The table lists the density and volume per atom of 8 crystals of space group I4/mmm, calculated with SevenNet-l3i5 in SevenNet. Mean atomic mass is included as a quantity fixed by the formula, independent of the calculations.

```
crystal      density (g/cm³)  mean atomic mass (u)  volume per atom (Å³)
Hf2PdH2                 12.2                    93                 12.66
Zr3Hf2O10                7.8                    53                 11.19
YRu2P2                   7.4                    71                 15.82
La4Pd3O10                7.2                    61                 13.97
WMoO6                    5.4                    47                 14.33
Al3Ag                    4.6                    47                 17.09
Sb2O5                    4.0                    46                 18.97
Ca3Cu2Cl2O4              3.9                    35                 14.88
```

The volume per atom ranges from 11.19 Å³ for Zr3Hf2O10 to 18.97 Å³ for Sb2O5. In general, the density is lower where the volume per atom is larger, although the trend is not strict. The tendency does not hold for YRu2P2 and WMoO6. Although YRu2P2 has a larger volume per atom (15.82 Å³, against 14.33 Å³ for WMoO6), its density of 7.4 g/cm³ is higher than the 5.4 g/cm³ of WMoO6. In comparison with WMoO6, the crystal YRu2P2 has more volume per atom yet a higher density. The reason is the mean atomic mass: 71 u for YRu2P2 and 47 u for WMoO6.